# Crystals that contain niobium: formation energy, density and minimum direct gap

Calculation setup: MS2, code VASP. The table gives formation energy, density and minimum direct gap for 9 crystals that contain niobium.

| crystal | formation energy (eV/atom) | density (g/cm³) | minimum direct gap (eV) |
|---|---|---|---|
| KNbO3 (Amm2) | -2.553 | 4.5 | 2.819 |
| Li2TaNbO6 (P4/m) | -2.665 | 5.6 | 2.586 |
| Na2TaNbO6 (R-3) | -2.631 | 5.8 | 2.533 |
| KNbO3 (P4mm) | -2.552 | 4.5 | 2.476 |
| NaNbO3 (cubic perovskite) | -2.482 | 4.3 | 2.475 |
| ScNbO4 (P-4m2) | -3.041 | 5.2 | 2.253 |
| LaNbO4 (P-4m2) | -2.910 | 6.5 | 2.199 |
| KLiNb2O6 (R32) | -2.626 | 4.6 | 2.158 |
| LiNbS3 (R3c) | -0.943 | 3.4 | 1.074 |

The minimum direct gap of KNbO3 (Amm2) is the largest in the set (2.819 eV), and that of LiNbS3 is the smallest (1.074 eV). I see no consistent connection between density and minimum direct gap in these data.